### Mean nearest-neighbour distance, surface energy and band gap of films that contain scandium

For each of 12 films that contain scandium, the table gives the mean nearest-neighbour distance, surface energy and band gap as calculated with PBE in the unnamed plane-wave code.

```
crystal           crystal structure    film  mean nearest-neighbour distance (Å)  surface energy (J/m²)  band gap (eV)
ScAlO3(11-20)                   R3c   5.1 Å                                1.875                   1.33           3.85
CuScO2(11-20)              P6_3/mmc   8.1 Å                                1.891                   0.99           2.17
Sc3AlN4(010)                   C2/m   4.7 Å                                2.018                   2.78           0.46
La2ScFeO6(11-20)              P-6m2   5.7 Å                                2.019                   0.56           0.00
YSc4N5(100)                    C2/m   9.4 Å                                2.103                   2.75           0.66
YScInN3(11-20)                 P3m1   6.7 Å                                2.149                   1.78           0.90
Y2Sc3AlN6(010)                 C2/m   4.9 Å                                2.169                   2.50           0.00
ScNbC2(11-20)                  R-3m   8.0 Å                                2.169                   2.95           0.00
Na3ScCl6(010)                P2_1/c   3.6 Å                                2.497                   0.33           2.27
NaY2ScS4(010)                  C2/m   3.9 Å                                2.593                   0.81           0.00
GdScSi2(010)                   Amm2  12.5 Å                                2.650                   1.58           0.00
YScPb(100)                   I4/mmm   4.5 Å                                3.061                   1.07           0.00
```

Values of surface energy range from 0.33 J/m² for Na3ScCl6(010) to 2.95 J/m² for ScNbC2(11-20). In this table the surface energy and the band gap show no clear relation. The mean surface energy is 2.45 J/m² over the 4 crystals that contain nitrogen and 1.20 J/m² over the remainder.